The Young's modulus, longitudinal speed of sound and density given here for 15 crystals that contain sodium are computed values. They come from SevenNet-l3i5 calculations carried out with SevenNet.

| crystal | structure | Young's modulus (GPa) | longitudinal speed of sound (km/s) | density (g/cm³) |
|---|---|---|---|---|
| NaTi2BiO6 | P4/mmm | 200 | 6.90 | 5.931 |
| Na2AlGaO4 | C2/m | 193 | 7.44 | 4.193 |
| Na2ZnGeO4 | C2/m | 144 | 6.24 | 4.743 |
| Na3Sc3Ga2N6 | P-6 | 110 | 6.12 | 3.671 |
| NaMgF3 | cubic perovskite | 103 | 6.60 | 2.804 |
| Na3Ga2In3N6 | P-6 | 81 | 4.58 | 5.037 |
| NaZr2BiO6 | C2/m | 69 | 3.99 | 4.950 |
| NaLiY2S4 | Cm | 67 | 5.04 | 3.211 |
| Na2CuO2 | I4/mmm | 58 | 4.75 | 3.251 |
| Na2PbO2 | I4/mmm | 46 | 3.08 | 5.803 |
| Na2TeO4 | Fddd | 33 | 3.62 | 3.485 |
| Na3CaLaSe4 | P-43m | 28 | 3.98 | 3.167 |
| NaAgSe | P4/nmm | 28 | 3.19 | 4.793 |
| Na2SrCdSb2 | Pmc2_1 | 24 | 2.91 | 4.506 |
| Na2ZnTe2 | P2_1/c | 20 | 2.73 | 3.970 |

The density of NaTi2BiO6 is the highest in this set, at 5.931 g/cm³. At the other end, NaMgF3 has a density of 2.804 g/cm³. The data give no sign of a systematic connection between density and Young's modulus.